**Table of Grüneisen parameter and shear modulus: crystals of space group Immm**

Calculations with PBEsol in VASP give the Grüneisen parameter and shear modulus of the 11 crystals of space group Immm collected in the table.

```
crystal   Grüneisen parameter at 300 K  shear modulus (GPa)
Ca2CdPd2                           1.5                 26.6
TiTa2C3                            1.8                227.5
Li9BiSb2                           1.6                 26.3
HfGe3O8                            1.0                113.1
Ca2CuO3                            1.6                 68.4
Sn3PbO8                            0.8                 73.6
ZrTa2C3                            1.9                217.6
Al8RuOs3                           1.7                145.1
Al8Ru3Os                           1.7                134.7
Pt2W                               2.4                158.2
Ca2AgPd2                           1.5                 26.1
```

Of all the crystals listed, TiTa2C3 has the highest shear modulus (227.5 GPa) and Ca2AgPd2 the lowest (26.1 GPa). On the whole, the shear modulus is higher where the Grüneisen parameter is larger, though the tendency is not without exceptions. An exception is Li9BiSb2: its Grüneisen parameter is larger than that of HfGe3O8 (1.6 against 1.0), yet its shear modulus is lower (26.3 GPa against 113.1 GPa). A similar departure is seen with Ca2AgPd2 and Sn3PbO8. The Grüneisen parameter of Ca2AgPd2 is larger than that of Sn3PbO8, 1.5 against 0.8, but its shear modulus, 26.1 GPa, is lower than that of Sn3PbO8, which is 73.6 GPa. If we separate the 3 crystals that contain calcium from the rest, we find a mean shear modulus of 40.4 GPa for them and of 137.0 GPa for the others.